We calculated the density and volume per atom of 14 crystals of space group Pm. The method was PBEsol, and the program was VASP. The results fill the table below. Unlike the other values, the mean atomic mass is fixed by the formula alone. Not every crystal here may be possible to make. Calculations of this kind cannot settle that, and some of these crystals exist only on paper.

```
crystal,density (g/cm³),volume per atom (Å³),mean atomic mass (u)
Pd3PtIr2Ge3,13.8,14.880,124.07
ZrHf3SiCN2,10.7,13.430,86.85
Cu5Au3Sn8,9.7,19.864,116.14
VNi2Pd3Si2Ge,8.6,13.253,68.49
Co4SiGe3,8.1,12.335,60.21
ZrHfSi2,8.0,16.994,81.47
Mg5Zn5Au2,6.5,17.801,70.20
MgZnGa2In2O8,5.9,11.700,41.91
Mg2GeSn5O8,5.9,14.873,52.67
Mg2Hg2Te3Se,5.8,32.382,113.95
YAlGa2N4,5.1,12.563,38.92
AlIn2PN4,5.1,13.879,42.95
YSc4Al3N8,4.5,10.588,28.86
Li4MgZnSiGeO8,3.4,10.466,21.63
```

Pd3PtIr2Ge3 has the highest density in the table, at 13.8 g/cm³. Li4MgZnSiGeO8 has the lowest, at 3.4 g/cm³. As a rule, the density goes up with the mean atomic mass. It is a tendency, not a law.

Not every crystal fits. Mg2Hg2Te3Se has a higher mean atomic mass than Co4SiGe3, 113.95 u against 60.21 u. Yet its density is lower, 5.8 g/cm³ against 8.1 g/cm³. Why is Mg2Hg2Te3Se less dense than Co4SiGe3, when its atoms are heavier? They take up more room: 32.382 Å³ per atom against 12.335 Å³. That extra room more than makes up for the extra mass.